The table lists 15 phosphorus-doped crystals together with their distance to the site's neighbours and substitution energy. All values were calculated with MACE-MPA-0 in MACE.

| crystal | crystal structure | defect | mean distance to neighbours (Å) | substitution energy (eV) |
|---|---|---|---|---|
| Si2N2O | Cmc2_1 | P-doped, cell of 30 atoms | 2.15 | 6.3 |
| CsLaS2 | R-3m | P-doped, cell of 28 atoms | 2.90 | 2.5 |
| ZnCd6Se3S4 | R3m | P-doped, cell of 42 atoms | 2.50 | 1.3 |
| InBi2SbTe6 | – | P-doped, sheet, cell of 20 atoms | 2.65 | 0.9 |
| Si3Ge7 | R3m | P-doped, cell of 30 atoms | 2.42 | 0.0 |
| Cu4SbAs | P4mm | P-doped, +2.25% biaxial strain in the (001) plane, cell of 24 atoms | 2.65 | 0.2 |
| MgGeN2 | Pna2_1 | P-doped, cell of 32 atoms | 2.32 | 1.9 |
| Sb2Te2Se | – | P-doped, sheet, cell of 35 atoms | 2.64 | 0.6 |
| BeTe | zinc blende | P-doped, cell of 54 atoms | 2.20 | 0.4 |
| Si4Ge3C | R3m | P-doped, cell of 32 atoms | 1.88 | -0.2 |
| Ta2NbN3 | P-6m2 | P-doped, cell of 24 atoms | 2.35 | 3.0 |
| MgTe | Cmc2_1 | P-doped, +1.5% biaxial strain in the (10-10) plane, cell of 32 atoms | 2.48 | 0.8 |
| Sr2ZrTiO6 | I4/m | P-doped, cell of 40 atoms | 2.35 | 6.9 |
| HfTa2C3 | Immm | P-doped, cell of 30 atoms | 2.41 | 1.2 |
| RhIr3O8 | Cmmm | P-doped, cell of 24 atoms | 2.12 | 2.1 |

We find no clear trend connecting distance to the site's neighbours and substitution energy for these crystals. Averaged over the 3 crystals that contain silicon, the distance to the site's neighbours is 2.15 Å. Averaged over all other crystals, it is 2.46 Å. The largest distance to the site's neighbours in this set belongs to P-doped CsLaS2, and the smallest distance to the site's neighbours belongs to P-doped Si4Ge3C. Their values are 2.90 Å and 1.88 Å. Although P-doped MgGeN2 and P-doped Sr2ZrTiO6 agree closely in distance to the site's neighbours (2.32 Å against 2.35 Å), they differ clearly in substitution energy. The values are 1.9 eV and 6.9 eV. The defects have no charge. When atoms are added or removed, they are exchanged with the pure elements, and the energies are given on that basis.